In the following table, 10 crystals of space group Cm are compared by their density and mean nearest-neighbour distance. These values come from calculations with MACE-MPA-0 in MACE. Unlike the other columns, the mean atomic mass was not calculated in the runs but simply worked out from the formula.

| crystal | density (g/cm³) | mean nearest-neighbour distance (Å) | mean atomic mass (u) |
|---|---|---|---|
| La2SiGeO7 | 4.76 | 1.825 | 45 |
| Hf2TiSnO8 | 6.64 | 2.018 | 54 |
| MgCd5O6 | 5.85 | 2.146 | 57 |
| Zr2Nb3C2N3 | 7.46 | 2.217 | 53 |
| La5LuO9 | 6.90 | 2.315 | 68 |
| AlFe3Co | 7.01 | 2.471 | 51 |
| Al5InAs6 | 3.99 | 2.484 | 58 |
| Al3InAs4 | 4.16 | 2.489 | 62 |
| SiGe4Sn3 | 5.12 | 2.523 | 84 |
| TaSiGe | 10.01 | 2.713 | 94 |

When the crystals are compared, those with a larger mean nearest-neighbour distance usually also show a higher mean atomic mass, though there may be exceptions. An exception is AlFe3Co: its mean nearest-neighbour distance is larger than that of MgCd5O6 (2.471 Å against 2.146 Å), yet its mean atomic mass is lower (51 u against 57 u). A further exception is Al5InAs6. Its mean nearest-neighbour distance is larger than that of La5LuO9 (2.484 Å compared with 2.315 Å), yet its mean atomic mass (58 u) is lower than that of La5LuO9 (68 u). The mean nearest-neighbour distance ranges from 1.825 Å for La2SiGeO7 up to 2.713 Å for TaSiGe. Al3InAs4 and SiGe4Sn3 have nearly the same mean nearest-neighbour distance (2.489 Å and 2.523 Å), but their mean atomic mass is clearly different, 62 u for Al3InAs4 and 84 u for SiGe4Sn3.